We calculated the elastic constant C12, elastic constant C44, longitudinal speed of sound and transverse speed of sound of 16 crystals of four elements with SevenNet-l3i5 in SevenNet 0.13.0. The results are collected in the table below.

| crystal | C12 (GPa) | C44 (GPa) | longitudinal speed of sound (km/s) | transverse speed of sound (km/s) |
|---|---|---|---|---|
| NaYPb2O6 (P4/mmm) | 65 | 30 | 4.991 | 2.5 |
| NbAlPb2O6 (Fm-3m) | 127 | 90 | 5.718 | 3.1 |
| LiSiBSe4 (I-4) | 11 | 24 | 3.749 | 2.1 |
| Al2Ga4P3N3 (P3m1) | 68 | 45 | 6.042 | 3.1 |
| Ba2NbRuO6 (Fm-3m) | 110 | 64 | 6.218 | 3.3 |
| Ga2In2SbAs3 (R3m) | 31 | 18 | 3.738 | 1.9 |
| Li2TaNbO6 (R3) | 62 | 46 | 5.606 | 3.1 |
| TiAl2Mo3C2 (P3m1) | 109 | 66 | 6.235 | 3.2 |
| MgZnSi2O6 (R3) | 151 | 58 | 8.393 | 4.6 |
| LaTaSi2O8 (I-4m2) | 50 | 50 | 6.614 | 3.3 |
| ScGaCuO4 (R3m) | 137 | 40 | 6.719 | 3.0 |
| Ca2ZnCdO4 (P4/mmm) | 86 | 62 | 6.346 | 3.5 |
| HfNbCN (P4/mmm) | 250 | 106 | 6.619 | 3.6 |
| CoNiCu3Pt (P4mm) | 112 | 101 | 4.442 | 2.0 |
| MgAl4CdO8 (F-43m) | 154 | 109 | 8.146 | 4.2 |
| ScZrTaO6 (P4_2nm) | 172 | 83 | 7.184 | 3.8 |

Among these crystals, the transverse speed of sound ranges from 1.9 km/s for Ga2In2SbAs3 to 4.6 km/s for MgZnSi2O6. The table shows a tendency for the transverse speed of sound to increase with the longitudinal speed of sound. Some crystals do not fit this tendency. The tendency does not hold for ScGaCuO4 and Ba2NbRuO6. For ScGaCuO4, the longitudinal speed of sound is 6.719 km/s and the transverse speed of sound is 3.0 km/s. For Ba2NbRuO6, they are 6.218 km/s and 3.3 km/s. So ScGaCuO4 has the higher longitudinal speed of sound but the lower transverse speed of sound. The mean transverse speed of sound is 3.4 km/s for the 10 crystals that contain oxygen and 2.6 km/s for the crystals that do not.